## Calculated band gaps of crystals that contain molybdenum

Below are the band gaps of 6 crystals that contain molybdenum. They were calculated with PBE+D2. The program was Quantum ESPRESSO. The structures used here were not relaxed with the same method. Their relaxation had been done with rev-vdW-DF2. The column for mean atomic mass needs no calculation. It is taken from the chemical formula.

```
crystal,band gap (eV),mean atomic mass (u)
MoSe2 (R3m),0.9,85
MoTeSe (Imm2),0.7,101
MoTeSe (Pm),0.6,101
MoTeSe (C2/m),0.7,101
Mo2GeSnTe6 (R3),0.0,115
Mo4Te5Se3 (Pm),0.6,105
```

As a rule, a larger band gap goes with a lower mean atomic mass in this table. The largest band gap belongs to MoSe2. The smallest band gap belongs to Mo2GeSnTe6.